The following table gives the calculated c-axis Drude plasma energy and elastic constant C12 of 7 crystals of space group P4/mmm that contain carbon. The calculations were carried out with PBEsol in Quantum ESPRESSO 7.5.

| crystal | c-axis Drude plasma energy (eV) | C12 (GPa) |
|---|---|---|
| TaNbC2 | 7.9 | 253 |
| HfNbCN | 7.4 | 239 |
| TiTaC2 | 6.3 | 206 |
| HfTaC2 | 6.9 | 202 |
| ZrTaC2 | 6.6 | 197 |
| HfNbC2 | 6.6 | 193 |
| HfTiC2 | 3.6 | 157 |

The c-axis Drude plasma energy and the elastic constant C12 are broadly related in the same sense, a higher c-axis Drude plasma energy usually going with a higher elastic constant C12. An exception is provided by ZrTaC2 and TiTaC2. The c-axis Drude plasma energy is higher for ZrTaC2, at 6.6 eV compared with 6.3 eV, yet the elastic constant C12 of ZrTaC2 is lower, at 197 GPa compared with 206 GPa.